Below you will find 8 films that contain hafnium, each with its ionisation energy, band gap and electron affinity. These numbers were calculated, not measured: the method is r2SCAN, and the program is VASP 6.6.1.

| crystal | crystal structure | film | ionisation energy (eV) | band gap (eV) | electron affinity (eV) |
|---|---|---|---|---|---|
| HfGeO4(100) | Cmmm | 9.7 Å | 8.044 | 1.250 | 6.8 |
| HfTe2(001) | Fd-3m | 5.6 Å | 5.300 | 0.801 | 4.5 |
| ZrHfSe4(010) | P2_1/m | 4.0 Å | 6.242 | 1.852 | 4.4 |
| HfNiGe(110) | half-Heusler | 8.2 Å | 4.155 | 0.168 | 4.0 |
| HfO2(100) | rutile | 12.0 Å | 8.021 | 4.599 | 3.4 |
| HfTiO4(001) | C2/m | 6.5 Å | 6.977 | 3.748 | 3.2 |
| ZrHf3O8(100) | Cmmm | 6.8 Å | 7.738 | 4.527 | 3.2 |
| HfSiC2(11-20) | R3m | 9.9 Å | 3.798 | 1.024 | 2.8 |

The ionisation energy runs from 3.798 eV for HfSiC2(11-20) up to 8.044 eV for HfGeO4(100). As a general tendency, the band gap is larger where the ionisation energy is higher.

Here is one case that does not fit: the ionisation energy is 8.044 eV for HfGeO4(100) and 6.977 eV for HfTiO4(001), while the band gap is 1.250 eV for HfGeO4(100) and 3.748 eV for HfTiO4(001), so HfGeO4(100) has the smaller band gap of the two. If you take only the 4 crystals that contain oxygen, their ionisation energy averages 7.695 eV, compared with 4.874 eV for the rest.